Calculations with PBEsol in VASP 6.6.1 yield the density of states near the Fermi level, basal-plane Drude plasma energy and c-axis product of resistivity and mean free path of the 10 crystals of space group I-4m2 in the table.

```
crystal	DOS within 0.2 eV of the Fermi level (states/eV per atom)	basal-plane Drude plasma energy (eV)	c-axis product of resistivity and mean free path (×10⁻¹⁶ Ω m²)
BaMgGa3	0.356	4.262	24.508
CoNi2Pd	1.233	6.259	7.189
NiPtGe	0.313	5.373	6.222
Cu2AgIr	0.705	3.241	24.215
SrCuAuGe2	0.313	5.081	10.464
Ta2Mo2CN	0.451	4.265	11.452
BaMgAl3	0.358	4.209	30.345
SiSn	0.399	9.493	7.932
ZrPtRuSi2	0.370	4.319	9.201
BaMgIn3	0.325	4.245	36.252
```

Of the crystals listed, SiSn has the highest basal-plane Drude plasma energy, at 9.493 eV, and Cu2AgIr the lowest basal-plane Drude plasma energy, at 3.241 eV. On the whole, the basal-plane Drude plasma energy falls as the c-axis product of resistivity and mean free path rises, though not in every case. A counterexample is SiSn, whose c-axis product of resistivity and mean free path of 7.932 ×10⁻¹⁶ Ω m² is larger than the 6.222 ×10⁻¹⁶ Ω m² of NiPtGe, while its basal-plane Drude plasma energy, 9.493 eV, is higher than the 5.373 eV found for NiPtGe.